A table of formation energy and volume per atom for crystals that contain nitrogen

Using PET-OMAD-S in UPET 0.3.1, we calculated the formation energy and volume per atom of 18 crystals that contain nitrogen, and the results are listed below. Unlike the other columns, the mean atomic mass comes straight from the formula rather than from the calculations. Whether every one of these crystals can be synthesised is not something these calculations answer, and a few are purely hypothetical.

| crystal | structure | formation energy (eV/atom) | volume per atom (Å³) | mean atomic mass (u) |
|---|---|---|---|---|
| In4SbP2N | P-4m2 | 0.0127 | 24.39 | 82.1 |
| Cd2Ge2N3Cl3 | R3 | -0.2512 | 16.52 | 51.8 |
| ZrSiGe2N4 | I-4 | -0.3635 | 13.91 | 40.1 |
| Al5InAs3N3 | P3m1 | -0.4446 | 16.31 | 43.0 |
| Al3P2N | Cmc2_1 | -0.7801 | 16.30 | 26.2 |
| TaWN2 | P-6m2 | -0.8401 | 10.37 | 98.2 |
| ScAl2Ga4InN8 | I-4m2 | -0.8402 | 11.97 | 37.8 |
| Al4AsN3 | Amm2 | -0.8562 | 13.06 | 28.1 |
| Al3Si6N11 | P4bm | -0.8816 | 10.87 | 20.2 |
| Si2GeN4 | P2_1/m | -0.8957 | 11.09 | 26.4 |
| TaNbCN | R3m | -0.9822 | 10.81 | 75.0 |
| Si3N4 | Fd-3m | -1.1797 | 8.30 | 20.0 |
| HfSi2N4 | Pm | -1.2174 | 12.24 | 41.5 |
| Sc2AlInN4 | Pmm2 | -1.2389 | 10.87 | 36.0 |
| YAl5N6 | P2/m | -1.3063 | 9.36 | 25.7 |
| HfNbN2 | Cm | -1.5730 | 10.96 | 74.9 |
| Sc4AlGaN6 | C2 | -1.5941 | 10.42 | 30.0 |
| Zr2TiN3 | P-3m1 | -1.9326 | 10.96 | 45.4 |

Crystals with a higher formation energy tend to have a larger volume per atom as well, though there are exceptions. Exceptions exist. For TaWN2, the formation energy is -0.8401 eV/atom and the volume per atom 10.37 Å³, for HfSi2N4 they are -1.2174 eV/atom and 12.24 Å³, so the formation energy of TaWN2 is higher while its volume per atom is smaller. On average, the formation energy is -0.5035 eV/atom for the 3 crystals that contain germanium, and -1.0436 eV/atom for the others.